**Computed values of minimum direct gap and mean nearest-neighbour distance for crystals of space group I-4m2**

For 11 crystals of space group I-4m2, the minimum direct gap and mean nearest-neighbour distance were calculated with r2SCAN, using VASP, and the results are collected in the following table. Unlike the other columns, the mean atomic mass is obtained from the formula alone and was not calculated.

\begin{tabular}{lrrr}
\hline
crystal & mean atomic mass (u) & minimum direct gap (eV) & mean nearest-neighbour distance (Å) \\
\hline
B3PN2 & 15.24 & 1.982 & 1.68 \\
Si4GeC5 & 24.50 & 1.939 & 1.90 \\
Sc3Si2N3O4 & 24.75 & 2.603 & 1.91 \\
YAl2In2N5 & 44.25 & 1.389 & 2.03 \\
NbBiO4 & 60.98 & 2.051 & 2.05 \\
AlB2Sb3 & 68.98 & 0.431 & 2.38 \\
GaIn2P3 & 65.38 & 1.222 & 2.47 \\
ZrHfS4 & 66.33 & 1.277 & 2.52 \\
Al3Sb2P & 59.24 & 1.190 & 2.55 \\
In5SbP4 & 81.98 & 0.427 & 2.60 \\
Mg3Hg2Se5 & 86.90 & 0.969 & 2.60 \\
\hline
\end{tabular}

The mean nearest-neighbour distance and the mean atomic mass are seen to rise together in most cases, so that crystals with a larger mean nearest-neighbour distance tend to show a higher mean atomic mass. The trend does not hold for Al3Sb2P and AlB2Sb3: although Al3Sb2P has the larger mean nearest-neighbour distance of the two (2.55 Å against 2.38 Å), its mean atomic mass of 59.24 u is lower than the 68.98 u of AlB2Sb3.